The table lists the distance to the site's neighbours and change in volume per atom of 13 point defects in crystals that contain gallium, calculated with PBE+D3(BJ) in the unnamed code.

| crystal | crystal structure | defect | mean distance to neighbours (Å) | change in volume (%) |
|---|---|---|---|---|
| Ga3InSeS3 | P3m1 | As-doped, cell of 32 atoms | 2.397 | -0.932 |
| GaIn3Se4 | P3m1 | Si-doped, cell of 32 atoms | 2.446 | -0.179 |
| Ga2TeSe | R3m | 14.3% As, −0.5% biaxial strain in the (0001) plane | 2.466 | -1.964 |
| Al2Ga2Se3S | P3m1 | Cl-doped, cell of 48 atoms | 2.541 | -0.230 |
| Ga4Te2SeS | P3m1 | Si-doped, cell of 32 atoms | 2.541 | -0.372 |
| GaInSe2 | Pm | Mg-doped, cell of 32 atoms | 2.609 | 0.170 |
| Ga2GeSe | R3m | Sn-doped, cell of 64 atoms | 2.626 | 0.954 |
| GaIn3S4 | P3m1 | Sn-doped, cell of 32 atoms | 2.629 | -0.014 |
| Ga3InSe3S | P3m1 | Sn-doped, +2% biaxial strain in the (0001) plane, cell of 32 atoms | 2.656 | 0.065 |
| Ga3In3Te4Se2 | Cm | Sb-doped, cell of 36 atoms | 2.749 | -1.252 |
| Ga3InSe4 | P3m1 | Sb-doped, cell of 32 atoms | 2.836 | 0.817 |
| Ga2In2Se3S | P3m1 | Pb-doped, +1% biaxial strain in the (0001) plane, cell of 32 atoms | 2.836 | 0.856 |
| Ga3TlGe4Te4 | Cm | Pb-doped, cell of 24 atoms | 2.904 | 2.454 |

At 2.904 Å, the distance to the site's neighbours of Pb-doped Ga3TlGe4Te4 is the largest. At 2.397 Å, that of As-doped Ga3InSeS3 is the smallest. As a tendency, the change in volume per atom is larger where the distance to the site's neighbours is larger. The tendency does not hold for Sb-doped Ga3In3Te4Se2 against Si-doped GaIn3Se4. With a distance to the site's neighbours of 2.749 Å against 2.446 Å, Sb-doped Ga3In3Te4Se2 still has a change in volume per atom of -1.252 %, which is smaller than the -0.179 % of Si-doped GaIn3Se4. With almost equal distance to the site's neighbours, 2.446 Å for Si-doped GaIn3Se4 and 2.466 Å for Ga2TeSe with 14.3% As, the two still differ clearly in change in volume per atom, -0.179 % against -1.964 %.